# Crystals that contain aluminium: minimum optical phonon frequency, estimated Vickers hardness and longitudinal speed of sound

This table gives 8 crystals that contain aluminium and their minimum optical phonon frequency, estimated Vickers hardness and longitudinal speed of sound. All values come from MACE-MPA-0 calculations run in MACE 0.3.16.

\begin{tabular}{lrrr}
\hline
crystal & min. optical phonon at Γ (cm⁻¹) & estimated Vickers hardness (GPa) & longitudinal speed of sound (km/s) \\
\hline
AlGa3SbAs3 (Cm) & 54 & 4 & 4.489 \\
Al5SbAs2P2 (I-4m2) & 67 & 6 & 6.221 \\
Al4GaAsP4 (Cm) & 89 & 6 & 7.109 \\
AlP (wurtzite) & 109 & 6 & 8.032 \\
AlGaBP3 (C222\_1) & 99 & 7 & 6.806 \\
Al2In2SbP3 (Pm) & 44 & 4 & 5.074 \\
Al3Ga2AsN4 (Imm2) & 87 & 10 & 7.129 \\
Al2Ga3InAs3N3 (P31m) & 77 & 5 & 4.922 \\
\hline
\end{tabular}

The lowest minimum optical phonon frequency is found for Al2In2SbP3, with 44 cm⁻¹. The highest is found for AlP, with 109 cm⁻¹. The table shows a tendency. The higher the longitudinal speed of sound, the higher the minimum optical phonon frequency, in most cases. Al3Ga2AsN4 and AlGaBP3 are an exception. Al3Ga2AsN4 has the higher longitudinal speed of sound (7.129 km/s against 6.806 km/s). Yet its minimum optical phonon frequency is lower, at 87 cm⁻¹ against 99 cm⁻¹. Averaged over the 3 crystals that contain antimony, the minimum optical phonon frequency is 55 cm⁻¹. Averaged over the others, it is 92 cm⁻¹.